Calculated formation energy, Young's modulus and transverse speed of sound of crystals that contain sulfur

For 13 crystals that contain sulfur, formation energy, Young's modulus and transverse speed of sound were computed with VASP at the PBEsol level and are collected below.

```
crystal	structure	formation energy (eV/atom)	Young's modulus (GPa)	transverse speed of sound (km/s)
GaAsS4	I-4	-0.2615	33.78	2.1
ZnHg3Se2S2	P3m1	-0.2794	43.97	1.5
CdHg3S4	P-43m	-0.2834	44.23	1.5
Sn2Pb2TeSe2S	P4/mmm	-0.4151	69.77	1.9
ZnCd2Te2S	I-4m2	-0.4417	48.00	1.8
Cd5TeSeS3	R3m	-0.5304	42.30	1.7
Zn3HgS4	P-43m	-0.6383	73.43	2.3
AlGaCdS4	I-4	-0.8355	57.77	2.5
Mg2Zn2TeS3	P3m1	-0.8832	53.63	2.3
Mg3ZnS4	Pm-3m	-1.2455	133.53	4.1
Mg5Se4S	Immm	-1.3027	112.93	3.4
LiScTeS	Pmm2	-1.3300	77.93	2.8
BaTiS3	P4mm	-1.6878	94.54	2.9
```

- In general, formation energy falls as transverse speed of sound rises in this set.
- Compared with Cd5TeSeS3, GaAsS4 has a higher transverse speed of sound (2.1 km/s versus 1.7 km/s) and yet a higher formation energy (-0.2615 eV/atom versus -0.5304 eV/atom).
- Crystals that contain mercury (3 in total) have a mean formation energy of -0.4004 eV/atom, against -0.8933 eV/atom for the others.